## A table of longitudinal speed of sound, shear modulus, minimum optical phonon frequency and transverse speed of sound for crystals of space group Pmn2_1

For this exercise we take 15 crystals of space group Pmn2_1 and tabulate their longitudinal speed of sound, shear modulus, minimum optical phonon frequency and transverse speed of sound, values that were calculated with PET-OMat-S using UPET.

<table>
<tr><th>crystal</th><th>longitudinal speed of sound (km/s)</th><th>shear modulus (GPa)</th><th>min. optical phonon at Γ (cm⁻¹)</th><th>transverse speed of sound (km/s)</th></tr>
<tr><td>TiNbO4</td><td>8.213</td><td>95</td><td>81.36</td><td>4.385</td></tr>
<tr><td>ZrGeO4</td><td>7.772</td><td>103</td><td>106.80</td><td>4.309</td></tr>
<tr><td>TiTaO4</td><td>6.458</td><td>84</td><td>65.08</td><td>3.443</td></tr>
<tr><td>NiMoSi2</td><td>6.531</td><td>76</td><td>125.40</td><td>3.341</td></tr>
<tr><td>Li2MgSiS4</td><td>5.736</td><td>18</td><td>81.76</td><td>2.998</td></tr>
<tr><td>NiIrSi2</td><td>5.611</td><td>83</td><td>94.38</td><td>2.971</td></tr>
<tr><td>Al2SbAs</td><td>5.111</td><td>34</td><td>61.04</td><td>2.939</td></tr>
<tr><td>CoPtSi2</td><td>5.536</td><td>81</td><td>83.29</td><td>2.928</td></tr>
<tr><td>Ni2SiGe</td><td>5.648</td><td>56</td><td>122.79</td><td>2.847</td></tr>
<tr><td>TiVNiGe</td><td>5.510</td><td>47</td><td>65.51</td><td>2.608</td></tr>
<tr><td>Ga2SbAs</td><td>4.268</td><td>33</td><td>51.56</td><td>2.516</td></tr>
<tr><td>ZrPtSi2</td><td>5.003</td><td>55</td><td>84.86</td><td>2.473</td></tr>
<tr><td>Pd2SiGe</td><td>4.861</td><td>45</td><td>82.76</td><td>2.335</td></tr>
<tr><td>MgAg2SiS4</td><td>4.620</td><td>18</td><td>36.37</td><td>2.210</td></tr>
<tr><td>In2SbAs</td><td>3.651</td><td>22</td><td>39.59</td><td>2.025</td></tr>
</table>

As a rule, though not without exceptions, a higher longitudinal speed of sound goes together with a higher shear modulus in this table. Li2MgSiS4 and ZrPtSi2 go against this tendency. Li2MgSiS4 has the higher longitudinal speed of sound (5.736 km/s against 5.003 km/s), yet its shear modulus is lower: 18 GPa against 55 GPa. A similar longitudinal speed of sound does not guarantee a similar shear modulus. For Li2MgSiS4 and Ni2SiGe the longitudinal speed of sound is 5.736 km/s and 5.648 km/s, but the shear modulus is 18 GPa and 56 GPa.